Crystals that contain iron compared by longitudinal speed of sound and maximum zone-centre phonon frequency without LO shift

Below are SevenNet-l3i5 values of longitudinal speed of sound and maximum zone-centre phonon frequency without LO shift for 13 crystals that contain iron, obtained with SevenNet.

\begin{tabular}{lrrr}
\hline
crystal & structure & longitudinal speed of sound (km/s) & max. phonon at Γ, no LO shift (cm⁻¹) \\
\hline
FeNiPt2 & P-6m2 & 5.0 & 227 \\
FeCoSn2 & P2\_1 & 4.6 & 227 \\
Fe3CoNi8 & Pmmm & 5.9 & 275 \\
MnFeNi9Pt & P4mm & 5.5 & 291 \\
Fe2BiP & P-6m2 & 3.9 & 316 \\
Fe6SiSn & R-3m & 5.2 & 341 \\
FeSi & P2\_13 & 6.6 & 385 \\
FeNiIr2 & P-6m2 & 5.2 & 401 \\
MnFeNi & P3m1 & 6.3 & 411 \\
Fe5Co4Pt & P4/mmm & 5.5 & 428 \\
FeRuS4 & P2/m & 6.6 & 433 \\
Fe3NiB4 & Imm2 & 6.2 & 762 \\
Mn4FeNiB4 & C2/m & 6.5 & 819 \\
\hline
\end{tabular}

Despite similar longitudinal speeds of sound, 6.6 km/s and 6.5 km/s, the maximum zone-centre phonon frequency without LO shift of FeSi (385 cm⁻¹) differs clearly from that of Mn4FeNiB4 (819 cm⁻¹). Crystals with a higher longitudinal speed of sound mostly have a higher maximum zone-centre phonon frequency without LO shift as well. Counter to this, the maximum zone-centre phonon frequency without LO shift of Fe3CoNi8 (275 cm⁻¹) is lower than that of FeNiIr2 (401 cm⁻¹), although Fe3CoNi8 has the higher longitudinal speed of sound (5.9 km/s against 5.2 km/s).